Listed: volume per atom, formation energy and density of 8 crystals that contain tantalum, computed with PET-MAD-S 1.6 in UPET 0.3.1. The mean atomic mass is given by the chemical formula alone and was not calculated.

| crystal | volume per atom (Å³) | formation energy (eV/atom) | density (g/cm³) | mean atomic mass (u) |
|---|---|---|---|---|
| ZrTa2Au (Ama2) | 18.7 | -0.1293 | 14.46 | 162.5 |
| Ta3NbAs4P4 (Cm) | 17.0 | -0.6306 | 8.60 | 88.3 |
| Ta3WMo2 (P4/mmm) | 16.8 | -0.1628 | 15.12 | 153.1 |
| TaSiGe (P3_212) | 15.0 | -0.3070 | 10.36 | 93.9 |
| ZrTaW2Si8 (C222) | 14.2 | -0.3030 | 8.41 | 72.0 |
| Ta3WN2 (Imm2) | 12.9 | -0.7530 | 16.14 | 125.8 |
| Hf2TaC3 (Immm) | 11.9 | -1.0251 | 13.29 | 95.7 |
| HfTaN2 (P6_3/mmc) | 11.1 | -1.5585 | 14.51 | 96.9 |

Of all entries, ZrTa2Au has the largest volume per atom (18.7 Å³) and HfTaN2 the smallest (11.1 Å³). A tendency is seen: as the formation energy rises, the volume per atom mostly rises with it. Against this trend, the volume per atom of ZrTaW2Si8 (14.2 Å³) is smaller than that of Ta3NbAs4P4 (17.0 Å³), even though the formation energy of ZrTaW2Si8 (-0.3030 eV/atom) is higher than that of Ta3NbAs4P4 (-0.6306 eV/atom).